**Data on point defects in crystals that contain silicon: gap between filled and empty levels and maximum atomic spin moment**

The table below lists the gap between filled and empty levels and maximum atomic spin moment of 6 point defects in crystals that contain silicon, all calculated with PBE in CP2K. The calculations start from structures that had already been relaxed with LDA.

```
crystal    crystal structure                                     defect  gap between filled and empty levels (eV)  max. spin moment of an atom (μB)
Si3Ge3N8                  C2                 In-doped, cell of 28 atoms                                      0.00                              0.16
Mg2SiGeO6                 R3                 Cu-doped, cell of 40 atoms                                      0.00                              0.65
Mg2SiGeN4                 Pc  N vacancy (site 4 of 4), cell of 31 atoms                                      0.39                              0.41
SiO2                  P3_221                 Sb-doped, cell of 27 atoms                                      0.75                              0.51
Li2Si2O5                Ccc2                  N-doped, cell of 36 atoms                                      1.03                              0.80
Si5GeN8                   Pm                  C-doped, cell of 42 atoms                                      1.09                              0.74
```

There is a general tendency for the maximum atomic spin moment to be larger in crystals whose gap between filled and empty levels is larger. The N vacancy in Mg2SiGeN4 and Cu-doped Mg2SiGeO6 go against this: the N vacancy in Mg2SiGeN4 has the larger gap between filled and empty levels of the two (0.39 eV against 0.00 eV), yet its maximum atomic spin moment is smaller (0.41 μB against 0.65 μB).